**Computed lattice parameter a and density of crystals of space group Fmm2**

SevenNet-l3i5+D3(BJ) calculations in SevenNet 0.13.0 gave the lattice parameter a and density listed here for 6 crystals of space group Fmm2.

```
crystal      a (Å)  density (g/cm³)
KNaPdF4       6.02             3.57
AlB6N7        6.71             2.30
Zn2AlAgS2O2   7.19             4.73
Cd2BrCl3      8.06             3.82
Cd2Br3Cl      8.19             4.27
Rb2KAsCl3F3   8.99             2.97
```

The largest lattice parameter a was found for Rb2KAsCl3F3, at 8.99 Å. The smallest lattice parameter a was that of KNaPdF4, at 6.02 Å. No clear relation between density and lattice parameter a was found in this table. Of the crystals listed, 3 contain chlorine. Their mean lattice parameter a was 8.41 Å, that of the others 6.64 Å.

These results say nothing about whether each crystal can be made. Some of them exist only on paper.